Point defects in crystals that contain lithium: gap between filled and empty levels, distance to the site's neighbours and maximum atomic spin moment

Using VASP 6.6.1 and PBE, we calculated the gap between filled and empty levels, distance to the site's neighbours and maximum atomic spin moment of 9 point defects in crystals that contain lithium, and the table that follows lists them for each crystal.

| crystal | crystal structure | defect | gap between filled and empty levels (eV) | mean distance to neighbours (Å) | max. spin moment of an atom (μB) |
|---|---|---|---|---|---|
| Li2NbCo3O8 | R-3m | Cd-doped, cell of 28 atoms | 0.000 | 2.268 | 0.3 |
| Li6ZnO4 | P4_2/nmc | Cu-doped, cell of 44 atoms | 0.418 | 2.007 | 0.6 |
| LiScBi2O7 | C2 | 14.3% N | 0.517 | 2.229 | 0.7 |
| Li5PCl2 | P2/m | Mg-doped, cell of 32 atoms | 0.064 | 2.739 | 0.1 |
| LiBiO3 | R-3c | 16.7% N | 0.465 | 2.175 | 0.6 |
| LiSn2BiO6 | R3 | Pb-doped, cell of 40 atoms | 0.106 | 2.323 | 0.2 |
| LiCuPO4 | P-1 | F-doped, cell of 28 atoms | 0.000 | 1.644 | 0.6 |
| Li4IN | R-3m | 6.25% Ni | 0.000 | 1.780 | 0.7 |
| LiYS2 | R-3m | 25% Ti | 0.000 | 2.564 | 0.8 |

A plot of the maximum atomic spin moment against the gap between filled and empty levels would show the points scattered without a clear trend. If we split the table into the 3 crystals that contain bismuth and the remaining ones, the mean gap between filled and empty levels is 0.363 eV for the first group and 0.080 eV for the second.